# Computed values of transverse speed of sound, elastic constant C13 and volume per atom for crystals of space group R-3m that contain selenium

In the table I have put together the transverse speed of sound, elastic constant C13 and volume per atom of 9 crystals of space group R-3m that contain selenium. I calculated every value myself in UPET at the PET-OMat-S level.

```
crystal,transverse speed of sound (km/s),C13 (GPa),volume per atom (Å³)
K4SeS,1.985,13,36.769
Bi2TeSe,1.332,36,30.467
YTlSe2,1.906,26,29.512
Pb2SeS,1.783,38,28.518
Sn2SeS,2.037,43,26.364
ZnSnSe2,1.629,42,23.467
Ge4SnSe3S2,2.428,42,22.582
Ge2SeS,2.614,43,21.404
In2SeN,2.294,55,18.709
```

There is a rough trend in the table. The crystals with a higher elastic constant C13 usually have a smaller volume per atom. An example that breaks the pattern is Sn2SeS compared with Ge4SnSe3S2. Its elastic constant C13 (43 GPa) is higher than that of Ge4SnSe3S2 (42 GPa), and still its volume per atom (26.364 Å³) is larger than the 22.582 Å³ of Ge4SnSe3S2. The elastic constant C13 ranges from 13 GPa for K4SeS to 55 GPa for In2SeN.